The table lists the ionisation energy, minimum direct gap and electron affinity of 10 films that contain chlorine. All values were calculated with PBE+D3(BJ) in CP2K. Structures were relaxed beforehand with PBEsol.

```
crystal             crystal structure                     film  ionisation energy (eV)  minimum direct gap (eV)  electron affinity (eV)
BaSrBiCl(110)                  P4/mmm                    6.6 Å                     3.3                     0.82                     2.5
Rb4HCl3(110)                   P4/mmm                    9.7 Å                     3.9                     3.28                     0.8
CuCl(11-20)                  wurtzite                    7.5 Å                     5.3                     1.36                     3.9
Cd2AsCl(11-20)                    R3m                    4.4 Å                     5.5                     2.29                     3.5
Na3LiAgBr2Cl3(100)               Imm2                    7.9 Å                     5.5                     2.59                     3.1
Ba3ICl5(10-10)                      –   14 Å, I at the surface                     6.4                     3.63                     2.8
K2MgCl4(100)                   I4/mmm                    4.9 Å                     6.6                     5.02                     1.9
NaLiCl2(11-20)                   R-3m                    7.5 Å                     6.6                     4.75                     1.9
Ba3Cl5F(10-10)                      –   14 Å, F at the surface                     6.8                     4.91                     1.9
BaCl2(10-10)                        –  14 Å, Cl at the surface                     6.9                     4.71                     2.2
```

BaCl2(10-10) has the highest ionisation energy in the table, at 6.9 eV. BaSrBiCl(110) has the lowest, at 3.3 eV. A higher ionisation energy usually goes with a larger minimum direct gap here. This is a tendency, not a strict rule. BaCl2(10-10) has a higher ionisation energy than K2MgCl4(100), at 6.9 eV against 6.6 eV. Yet its minimum direct gap is smaller, at 4.71 eV against 5.02 eV. Cd2AsCl(11-20) and Rb4HCl3(110) form a further exception. Cd2AsCl(11-20) has the higher ionisation energy, 5.5 eV against 3.9 eV, yet its minimum direct gap is smaller, 2.29 eV against 3.28 eV.